## Computed band gap, maximum atomic spin moment and density in crystals of space group R-3

In this table you will find 8 crystals of space group R-3. I computed their band gap, maximum atomic spin moment and density with PBE, running VASP 6.6.1. The mean atomic mass is taken from the formula, so it is not a calculated result like the rest of the table.

| crystal | band gap (eV) | mean atomic mass (u) | max. spin moment of an atom (μB) | density (g/cm³) |
|---|---|---|---|---|
| Sr2LaIrO6 | 0.0 | 60 | 1.15 | 6.59 |
| TiCoO3 | 0.0 | 31 | 2.54 | 4.96 |
| BaCo2As2O8 | 0.0 | 41 | 2.58 | 5.00 |
| Y2MnAlO6 | 0.0 | 36 | 3.58 | 5.40 |
| Mn5CuSe6 | 0.0 | 68 | 3.95 | 6.01 |
| La2VMnO6 | 0.0 | 48 | 4.06 | 6.42 |
| HfMnO3 | 2.4 | 56 | 4.44 | 7.60 |
| MgMnC2O6 | 2.5 | 20 | 4.53 | 3.28 |

The density ranges from 3.28 g/cm³ for MgMnC2O6 up to 7.60 g/cm³ for HfMnO3. Where the density is higher, the mean atomic mass is mostly higher as well.

Not every pair fits. For HfMnO3 and Mn5CuSe6 the density is 7.60 g/cm³ and 6.01 g/cm³, the mean atomic mass 56 u and 68 u, so HfMnO3 has the lower mean atomic mass in spite of its higher density. Density is mass over volume per atom, so Mn5CuSe6 can be less dense than HfMnO3 with heavier atoms only because each atom takes more room, at 18.69 Å³ against 12.30 Å³. Whether all of these crystals can actually be made is not something these calculations reveal, and some are known only on paper.